In the table, 7 crystals of four elements are listed together with their effective electron mass and mean nearest-neighbour distance, obtained from SCAN+rVV10 calculations performed in VASP.

```
crystal,electron mass (mₑ),mean nearest-neighbour distance (Å)
Cd2HgC3N6 (C2/m),0.844,1.5160
LaYGa2O6 (R32),0.509,2.0350
La2AlInO6 (R-3),0.865,2.0265
Al3CuP2Te2 (P-4m2),0.396,2.4392
InAg2BSe4 (I-4),0.107,2.2789
CdHg2C3N6 (C2/m),0.640,1.5206
Mg2GeSnAs4 (I-4),0.086,2.5011
```

An inverse relation between effective electron mass and mean nearest-neighbour distance is observed: a larger effective electron mass mostly goes with a smaller mean nearest-neighbour distance. A counterexample is La2AlInO6, whose effective electron mass (0.865 mₑ) is larger than that of Cd2HgC3N6 (0.844 mₑ) but whose mean nearest-neighbour distance (2.0265 Å) is larger than the value for Cd2HgC3N6 (1.5160 Å). The smallest mean nearest-neighbour distance was calculated for Cd2HgC3N6, 1.5160 Å, whereas Mg2GeSnAs4 reaches the largest mean nearest-neighbour distance in the set, 2.5011 Å.